# Band gaps of crystals that contain chlorine

We calculate the band gaps of 6 crystals that contain chlorine with PBEsol0, running PySCF, and collect the results in this table. All structures use geometries that PBE relaxed beforehand. The mean atomic mass column needs only the formula of each crystal, not a calculation.

| crystal | band gap (eV) | mean atomic mass (u) |
|---|---|---|
| CuAuCl2 (P3m1) | 1.6 | 83 |
| CuAg2TeS3Cl (Cm) | 2.3 | 67 |
| AgCl (rock salt) | 2.4 | 72 |
| CsSnI2Cl (Pmmm) | 3.0 | 108 |
| CsGeI2Cl (Pmmm) | 3.2 | 99 |
| CsPbI2Cl (Pmmm) | 3.7 | 126 |

In most cases, a crystal whose band gap is larger also has a higher mean atomic mass. The tendency does not hold for CuAg2TeS3Cl and CuAuCl2. Although CuAg2TeS3Cl has a larger band gap (2.3 eV, against 1.6 eV for CuAuCl2), its mean atomic mass of 67 u is lower than the 83 u of CuAuCl2. The band gap ranges from 1.6 eV for CuAuCl2 to 3.7 eV for CsPbI2Cl.